Below are calculated mean nearest-neighbour distance, surface energy, work function and density of states near the Fermi level for 11 films with (100) faces. The method throughout is PBE, and the code is Quantum ESPRESSO.

```
crystal        crystal structure    film  mean nearest-neighbour distance (Å)  surface energy (J/m²)  work function (eV)  DOS within 0.2 eV of the Fermi level (states/eV per atom)
Zr2HfN3(100)              P2_1/m  11.2 Å                                 2.19                   2.42               3.774                                                       0.38
Hf2CN(100)                  C2/m  14.6 Å                                 2.23                   3.22               3.221                                                       0.25
CoMo2S4(100)                C2/m  16.9 Å                                 2.30                   2.28               3.829                                                       0.61
NiPdSi2(100)              Pmn2_1   5.1 Å                                 2.30                   1.40               4.500                                                       0.39
W2MoSi6(100)                C2/m   5.9 Å                                 2.43                   2.38               4.904                                                       0.47
Fe2CoNi(100)               I-4m2   5.3 Å                                 2.45                   2.35               4.471                                                       1.12
TiSi2(100)                  Fddd   7.2 Å                                 2.46                   2.08               3.895                                                       0.65
Co3NiCu2(100)               C2/m   6.2 Å                                 2.47                   1.78               4.984                                                       1.29
AlAg(100)                   P2/m  13.5 Å                                 2.69                   0.87               4.168                                                       0.34
TiGa3(100)                I4/mmm   5.7 Å                                 2.71                   1.41               4.284                                                       0.88
ZrTe(100)                   Pnma   7.4 Å                                 2.86                   0.96               4.462                                                       0.68
```

On the whole, the mean nearest-neighbour distance goes down as the surface energy goes up. Expect some exceptions. Take TiSi2(100) (surface energy 2.08 J/m², mean nearest-neighbour distance 2.46 Å) and NiPdSi2(100) (surface energy 1.40 J/m², mean nearest-neighbour distance 2.30 Å). The first has the higher surface energy, but its mean nearest-neighbour distance is larger, which goes against the trend. The mean nearest-neighbour distance ranges from 2.19 Å for Zr2HfN3(100) up to 2.86 Å for ZrTe(100).